**Calculated mean nearest-neighbour distance and density for crystals of space group Cm**

Here are 14 crystals of space group Cm with their mean nearest-neighbour distance and density, calculated with GFN1-xTB using tblite 0.8.0. The mean atomic mass in the table is not a calculated result. It follows directly from the formula.

| crystal | mean nearest-neighbour distance (Å) | mean atomic mass (u) | density (g/cm³) |
|---|---|---|---|
| Si5GeSn2 | 2.46 | 56.31 | 3.848 |
| Ga4SbAs2P3 | 2.45 | 64.34 | 4.487 |
| WSeS | 2.45 | 98.29 | 9.120 |
| Al5Ga3As8 | 2.43 | 58.97 | 4.347 |
| GaB4P5 | 2.03 | 26.78 | 3.212 |
| AlGaInAs3 | 2.43 | 72.72 | 5.128 |
| Si7Ge2Sn | 2.43 | 46.06 | 3.289 |
| In6SbAs4P | 2.62 | 95.11 | 5.503 |
| Si3Ge5 | 2.46 | 55.93 | 3.967 |
| In6SbP5 | 2.60 | 80.46 | 4.832 |
| Si2Ge3Sn5 | 2.55 | 86.76 | 5.158 |
| WMoSe3S | 2.48 | 91.46 | 8.175 |
| NbMo2S6 | 2.44 | 53.02 | 5.209 |
| B2AsP | 2.00 | 31.88 | 4.224 |

Of all the crystals here, In6SbAs4P has the largest mean nearest-neighbour distance (2.62 Å) and B2AsP the smallest (2.00 Å). There is a tendency for a higher mean atomic mass to come with a larger mean nearest-neighbour distance. Compare WSeS with In6SbP5. The mean atomic mass of WSeS is higher (98.29 u against 80.46 u), and still its mean nearest-neighbour distance of 2.45 Å is smaller than that of In6SbP5, which is 2.60 Å. Another case is AlGaInAs3, which has a higher mean atomic mass than Si3Ge5 (72.72 u vs. 55.93 u) and still ends up with a smaller mean nearest-neighbour distance: 2.43 Å, compared with 2.46 Å for Si3Ge5.

These results don't settle which of the crystals can be made. A few of them exist only on paper.